The band gap and surface energy of films with (11-20) faces that contain phosphorus

The calculations cover 17 films with (11-20) faces that contain phosphorus. They were run with PBEsol in Quantum ESPRESSO. The table collects the resulting band gap and surface energy.

```
crystal            crystal structure    film  band gap (eV)  surface energy (J/m²)
Cd2PI(11-20)                     R3m   6.5 Å          1.606                   0.28
AgBiPI(11-20)                    R3m   4.1 Å          0.714                   0.33
MgZnPI(11-20)                   P3m1   6.4 Å          1.608                   0.37
Ga2PN(11-20)                    P3m1   7.0 Å          1.089                   0.42
In3AsPN(11-20)                  P3m1   7.9 Å          0.633                   0.43
In2PN(11-20)                    P3m1   7.6 Å          0.662                   0.48
In5As3P2(11-20)                  R3m   4.2 Å          1.575                   0.49
In2SbP(11-20)                   R-3m   7.9 Å          0.000                   0.59
Ga2InP3(11-20)                  P3m1   3.9 Å          1.791                   0.61
GaBP2(11-20)                    P3m1   7.0 Å          0.894                   0.63
AlIn3P4(11-20)                  P3m1  10.2 Å          1.465                   0.64
AlGa3InP5(11-20)                 R3m   3.9 Å          1.852                   0.66
GaP(11-20)                  wurtzite   3.8 Å          1.918                   0.67
Al2In3P5(11-20)                  R3m   8.1 Å          1.295                   0.74
Ga4InAs2P3(11-20)                R3m   6.0 Å          0.312                   0.77
SrMn2P2(11-20)                 P-3m1   3.8 Å          0.000                   1.16
AlBPN(11-20)                     R3m   4.7 Å          0.401                   1.72
```

Compare the band gap with the surface energy. No clear pattern connects the two in this table.